### Computed maximum zone-centre phonon frequency without LO shift, lattice parameter a, bulk modulus and Fermi velocity of crystals of the CsCl type

The maximum zone-centre phonon frequency without LO shift, lattice parameter a, bulk modulus and Fermi velocity in the following table were computed in CP2K with optB88-vdW, for 8 crystals of the CsCl type.

```
crystal  max. phonon at Γ, no LO shift (cm⁻¹)  a (Å)  bulk modulus (GPa)  mean Fermi velocity (×10⁵ m/s)
LaAg                                       98  3.840               53.38                            4.20
CdAg                                      118  3.410               72.75                           15.73
YAg                                       118  3.634               71.45                            5.36
YIn                                       123  3.759               59.85                            4.25
YZn                                       137  3.570               62.29                            2.88
ScAg                                      153  3.433               83.27                            4.09
WMo                                       172  3.170              282.81                            6.37
AlRu                                      299  3.004              200.27                            5.42
```

WMo has the highest bulk modulus in the table, 282.81 GPa, and LaAg the lowest, 53.38 GPa. As a rule, a higher bulk modulus goes with a smaller lattice parameter a in this table, with some exceptions.

YAg and YZn go against this. The bulk modulus of YAg is higher (71.45 GPa against 62.29 GPa), but its lattice parameter a is larger than that of YZn (3.634 Å against 3.570 Å). Taking the 4 crystals that contain silver on their own, their bulk modulus averages 70.21 GPa, against 151.31 GPa for the rest.